For 13 crystals that contain silicon, the table gives the densities of states near the Fermi level as calculated with rSCAN in VASP. The calculations start from structures relaxed with PBE. We take the mean atomic mass from the formula, so it does not depend on the calculations.

```
crystal             mean atomic mass (u)  DOS within 0.2 eV of the Fermi level (states/eV per atom)
SiSnSe4 (Cmmm)                      77.1                                                       0.23
Si2GeC3 (Imm2)                      27.5                                                       0.23
PtSi (Pnma)                        111.6                                                       0.23
Ni3PdSi4 (Pm)                       49.4                                                       0.26
Pd3PtSi2Ge2 (Pm)                    89.5                                                       0.28
CoPt3Si2Ge2 (Pm)                   105.7                                                       0.30
NiSi (P2_13)                        43.4                                                       0.32
TaSi2C3 (Imm2)                      45.5                                                       0.35
Pt2IrMo3Si3 (P3m1)                 106.1                                                       0.39
Ni6Si2B (P-62m)                     46.6                                                       0.43
LaAg3Si2 (P6/mmm)                   86.4                                                       0.43
TiSiN (I-4m2)                       30.0                                                       0.70
Ta6Si2B (P-62m)                    128.1                                                       0.94
```

The density of states near the Fermi level and the mean atomic mass show no clear relation in this table.

These calculations leave open whether all the crystals can be made, since some of them are known only from theory.